Below are calculated values of minimum optical phonon frequency and elastic constant C12 for 13 crystals that contain indium. The calculations used PW91 in SIESTA.

\begin{tabular}{lrrr}
\hline
crystal & structure & min. optical phonon at Γ (cm⁻¹) & C12 (GPa) \\
\hline
AlInO3 & R-3c & -114.5 & 174.60 \\
TaInO2 & P-6m2 & 36.0 & 115.62 \\
In2SbP & R3m & 41.5 & 29.95 \\
AlIn2SbAs2 & I-4m2 & 42.5 & 23.15 \\
AlIn2SbP2 & I-4m2 & 45.0 & 24.69 \\
InH2F & P4/mmm & 63.0 & 11.04 \\
MgZnIn4O8 & F-43m & 79.6 & 107.21 \\
Y2InN3 & P-3m1 & 88.8 & 92.92 \\
ScInO3 & R3c & 130.9 & 138.59 \\
ScInN2 & R-3m & 134.1 & 101.12 \\
ScInN2 & P4/mmm & 152.1 & 64.66 \\
Li2InNi & F-43m & 155.0 & 54.12 \\
AlInO3 & R3m & 177.6 & 133.85 \\
\hline
\end{tabular}

The elastic constant C12 and the minimum optical phonon frequency show no clear relation in this table. Any phonon frequency below zero in the table is an imaginary frequency. Such a frequency shows that the structure is not stable as given.